The table that follows reports the surface energy, ionisation energy and mean nearest-neighbour distance of 15 films with (001) faces, each calculated with PBEsol in Quantum ESPRESSO.

| crystal | crystal structure | film | surface energy (J/m²) | ionisation energy (eV) | mean nearest-neighbour distance (Å) |
|---|---|---|---|---|---|
| CO2(001) | P4_12_12 | 7.0 Å | -0.4 | 9.09 | 1.322 |
| CsI(001) | rock salt | 15.3 Å | 0.1 | 5.48 | 3.783 |
| NaI(001) | rock salt | 12.8 Å | 0.1 | 5.98 | 3.163 |
| CsReO4(001) | I4_1/amd | 7.3 Å | 0.1 | 7.38 | 1.949 |
| PbSO3(001) | Pnma | 10.2 Å | 0.3 | 6.05 | 1.737 |
| MoPbO4(001) | I4_1/a | 12.0 Å | 0.3 | 6.99 | 1.895 |
| Ba2HfO4(001) | I4/mmm | 13.3 Å | 0.6 | 3.82 | 2.263 |
| ZnO(001) | rock salt | 4.3 Å | 0.8 | 5.29 | 2.111 |
| LaTaO4(001) | P2_1/c | 7.6 Å | 0.9 | 5.72 | 1.978 |
| MgO(001) | rock salt | 6.3 Å | 1.0 | 5.28 | 2.098 |
| TiO2(001) | I4_1/amd | 14.3 Å | 1.2 | 6.24 | 1.928 |
| YCrO3(001) | Pnma | 7.8 Å | 1.7 | 3.85 | 1.987 |
| YNbO4(001) | P2_1 | 15.8 Å | 1.8 | 3.57 | 2.010 |
| SnO2(001) | rutile | 6.4 Å | 1.8 | 6.95 | 1.988 |
| HfO2(001) | rutile | 11.2 Å | 2.1 | 5.48 | 2.008 |

Among these crystals, CO2(001) has the highest ionisation energy at 9.09 eV, while YNbO4(001) has the lowest at 3.57 eV. There is a broad tendency for the mean nearest-neighbour distance to be smaller in crystals whose ionisation energy is higher. The trend does not hold for NaI(001) and YCrO3(001). Although the ionisation energy of NaI(001), 5.98 eV, is higher than that of YCrO3(001), 3.85 eV, its mean nearest-neighbour distance is larger, at 3.163 Å against 1.987 Å. CsI(001) and YNbO4(001) likewise do not follow the pattern: with an ionisation energy of 5.48 eV, CsI(001) lies above YNbO4(001) at 3.57 eV, but the mean nearest-neighbour distance of CsI(001), 3.783 Å, is larger than the 2.010 Å found for YNbO4(001).